### Crystals that contain tin: minimum direct gaps

For 7 crystals that contain tin, the minimum direct gaps listed here come from calculations with PBEsol+D3(BJ), carried out in PySCF. The geometry of each crystal came from an earlier relaxation with PBE+D3(BJ), a method other than the one used for the values here. One column stands apart: the mean atomic mass is read off the formula, not obtained from the calculations.

```
crystal  structure  mean atomic mass (u)  minimum direct gap (eV)
SnS2        P6_3mc                  60.9                     1.40
SnS2     CdI2 type                  60.9                     1.47
Sn2SeS3         Cm                  68.8                     1.06
Sn2SeS3       P3m1                  68.8                     1.00
SnSeS         P2/m                  76.6                     0.91
SnSeS         C2/m                  76.6                     0.92
SnSeS         P3m1                  76.6                     1.09
```

The minimum direct gap spans a range from 0.91 eV for SnSeS (P2/m) up to 1.47 eV for SnS2 (CdI2 type). In most cases, the crystals with the higher mean atomic mass turn out to be the ones with the smaller minimum direct gap. Not every crystal follows suit. Although SnSeS (P3m1) exceeds Sn2SeS3 (P3m1) in mean atomic mass, with 76.6 u against 68.8 u, its minimum direct gap of 1.09 eV is larger than that of Sn2SeS3 (P3m1), which is 1.00 eV.